Point defects in crystals that contain ruthenium and their change in volume per atom and distance to the site's neighbours

For 12 point defects in crystals that contain ruthenium, the change in volume per atom and distance to the site's neighbours were calculated with MACE-MPA-0, using MACE 0.3.16, and the results are collected in the following table.

```
crystal    crystal structure                      defect  change in volume (%)  mean distance to neighbours (Å)
Ti5Al10Ru               P4mm                      20% Hf                 1.732                            2.861
Pt3Ru5                    C2                    16.7% Au                 0.814                            2.775
LaRu2SbO6                 R3                     8.33% N                 0.954                            1.815
RuSn2                 I4/mcm                      25% As                -4.667                            3.189
RuS2                    Pa-3   I-doped, cell of 48 atoms                 1.329                            2.511
PtRu2                   Immm  Pd-doped, cell of 27 atoms                 0.247                            2.766
Ir3RuO8                 C2/m                     6.25% N                 0.025                            1.962
Co2Ni2Ru                R-3m                      25% Mn                -0.060                            2.551
LaRu4P12                Im-3  Ni-doped, cell of 34 atoms                -0.695                            2.344
Ru2SiGe               P4/mmm                    12.5% As                 0.829                            2.580
TaAlRu2               P4/mmm  Mo-doped, cell of 32 atoms                -0.392                            2.693
AgPtRu2                 P3m1                    5.56% Au                 0.613                            2.767
```

Of the crystals listed, RuSn2 with 25% As has the largest distance to the site's neighbours, 3.189 Å, and LaRu2SbO6 with 8.33% N the smallest, 1.815 Å. For this set, the distance to the site's neighbours and the change in volume per atom appear to be unrelated.